# Calculated band gap and volume per atom of crystals of three elements

Calculations with optB88-vdW in SIESTA were carried out for 8 crystals of three elements. The resulting band gap and volume per atom are summarized in the table.

| crystal | structure | band gap (eV) | volume per atom (Å³) |
|---|---|---|---|
| ZnCd3S4 | Cm | 1.2 | 24.596 |
| NbS2Cl2 | C2/m | 1.2 | 21.772 |
| WMoSe4 | Cc | 1.0 | 21.392 |
| AlIn3N4 | P-43m | 0.5 | 14.760 |
| HfSeS | P-3m1 | 0.4 | 24.210 |
| NiRuSi4 | P4/mmm | 0.0 | 14.720 |
| LaIrGe3 | I4mm | 0.0 | 20.698 |
| Al4Ni3Cu | P4/mmm | 0.0 | 12.543 |

Values of the volume per atom range from 12.543 Å³ for Al4Ni3Cu to 24.596 Å³ for ZnCd3S4. Crystals with a larger volume per atom tend to have a larger band gap as well. Counter to the trend, HfSeS shows a band gap of 0.4 eV, which is smaller than the 1.0 eV found for WMoSe4, even though HfSeS has the larger volume per atom (24.210 Å³ against 21.392 Å³). A similar volume per atom does not imply a similar band gap, as shown by AlIn3N4 (14.760 Å³, 0.5 eV) and NiRuSi4 (14.720 Å³, 0.0 eV).